**Calculated density of states near the Fermi level and distance to the site's neighbours for a set of point defects in crystals that contain manganese**

The density of states near the Fermi level and distance to the site's neighbours shown below for 10 point defects in crystals that contain manganese were calculated with PBEsol, with every run done in the unnamed code.

| crystal | crystal structure | defect | DOS within 0.4 eV of the Fermi level (states/eV per atom) | mean distance to neighbours (Å) |
|---|---|---|---|---|
| Mn2CoNiP2 | P2_1/m | 25% Fe | 0.65 | 2.58 |
| MnPt3 | Cu3Au type | Ni-doped, cell of 32 atoms | 0.89 | 2.69 |
| Ta2V3Mn | R-3m | 12.5% Ti | 0.62 | 2.92 |
| MnPtSn | half-Heusler | Co-doped, cell of 24 atoms | 0.51 | 2.61 |
| MnAl | P4/mmm | Co-doped, cell of 32 atoms | 0.63 | 2.61 |
| MnCoTeC | Pmn2_1 | P-doped, cell of 32 atoms | 0.66 | 2.30 |
| MnAl12 | Im-3 | Co-doped, cell of 52 atoms | 0.31 | 2.66 |
| Zr3Mn2Ga6 | Pmmn | 4.17% Ge | 0.52 | 2.72 |
| Ti3Mn8Al | P3m1 | Hf-doped, cell of 36 atoms | 1.14 | 2.81 |
| MnNiP | P-62m | S-doped, cell of 27 atoms | 0.68 | 2.38 |

P-doped MnCoTeC and Ta2V3Mn with 12.5% Ti mark the lower and upper limits of the distance to the site's neighbours, with 2.30 Å and 2.92 Å respectively. The density of states near the Fermi level and the distance to the site's neighbours appear to vary independently here.